This table gives change in volume per atom and distance to the site's neighbours for 16 point defects in crystals that contain tin. Calculations done in MACE at the MACE-MPA-0 level.

| crystal | crystal structure | defect | change in volume (%) | mean distance to neighbours (Å) |
|---|---|---|---|---|
| Al2Ga2SnO8 | C2/m | 12.5% P | 10.48 | 2.605 |
| Si7SnC8 | P3m1 | 14.3% In | 6.07 | 2.198 |
| Si6SnC7 | R3m | 16.7% Ga | 2.68 | 2.019 |
| SiGe4Sn | P3m1 | Sb-doped, cell of 24 atoms | 2.35 | 2.671 |
| CoSn2 | I4/mcm | Bi-doped, cell of 24 atoms | 1.30 | 3.209 |
| Ge3Sn3N8 | P-6 | C-doped, cell of 28 atoms | 0.52 | 2.095 |
| Zn3Pt3Sn2 | Pmm2 | 8.33% Al | 0.42 | 2.920 |
| GeSnO4 | P2_1/c | 25% In | 0.30 | 2.139 |
| SnO2 | P4_2/mnm | N-doped, −0.8% biaxial strain in the (001) plane, cell of 24 atoms | 0.19 | 2.046 |
| GeSn | I-4m2 | 12.5% As, +1.5% biaxial strain in the (001) plane | 0.19 | 2.714 |
| Cu2AuSn | Amm2 | 6.25% Li | 0.06 | 2.834 |
| Cu2ZnSnS4 | I-42m | Al-doped, cell of 32 atoms | 0.06 | 2.306 |
| NaSn5 | P-42_1m | Al-doped, cell of 24 atoms | -1.25 | 3.345 |
| Sn2SeS3 | Imm2 | N-doped, cell of 24 atoms | -2.00 | 2.163 |
| PtSnSe | P2_13 | P-doped, cell of 24 atoms | -2.20 | 2.445 |
| Ge2SnTe2Se | P3m1 | S-doped, cell of 24 atoms | -2.51 | 2.515 |

No clear link between change in volume per atom and distance to the site's neighbours in this table. Al-doped NaSn5 has the largest distance to the site's neighbours in the table, 3.345 Å. Si6SnC7 with 16.7% Ga has the smallest, 2.019 Å.